This section reports the volume per atom and density of 13 crystals that contain tungsten. The values were computed at the MACE-MPA-0+D3(BJ) level using MACE. The mean atomic mass is determined by the formula and does not depend on the calculations.

\begin{tabular}{lrrrr}
\hline
crystal & structure & mean atomic mass (u) & volume per atom (Å³) & density (g/cm³) \\
\hline
WMoTe2SeS & Pmn2\_1 & 107.67 & 21.84 & 8.186 \\
WMoTeSe3 & P2/m & 107.38 & 21.70 & 8.216 \\
WTeS & P-6m2 & 114.50 & 21.04 & 9.037 \\
WSe2 & R3m & 113.93 & 20.38 & 9.282 \\
W3MoSe6S2 & Pm & 98.78 & 20.05 & 8.182 \\
WMoTeS3 & Pmn2\_1 & 83.93 & 19.67 & 7.087 \\
W4Se5S3 & P3m1 & 102.20 & 19.51 & 8.698 \\
WSeS & P-3m1 & 98.29 & 18.95 & 8.615 \\
WMo2Se3S3 & Cm & 78.76 & 18.89 & 6.922 \\
W3MoSe2S6 & P3m1 & 83.15 & 18.50 & 7.465 \\
WS2 & R3m & 82.65 & 17.67 & 7.765 \\
W4MoS10 & Cm & 76.79 & 17.64 & 7.229 \\
Ta2W2O11 & R-3m & 60.37 & 16.36 & 6.128 \\
\hline
\end{tabular}

- The volume per atom ranges from 16.36 Å³ for Ta2W2O11 to 21.84 Å³ for WMoTe2SeS.
- The table shows a tendency for the volume per atom to grow as the mean atomic mass grows.
- WTeS and WMoTe2SeS run against this tendency. WTeS has the higher mean atomic mass (114.50 u against 107.67 u), yet its volume per atom is smaller (21.04 Å³ against 21.84 Å³).
- WSe2 and WMoTeSe3 form a second exception. WSe2 has the higher mean atomic mass of the two, at 113.93 u against 107.38 u. Its volume per atom, however, is smaller than that of WMoTeSe3, at 20.38 Å³ against 21.70 Å³.
- The 4 crystals that contain tellurium have a mean volume per atom of 21.06 Å³. For the others, the mean is 18.66 Å³.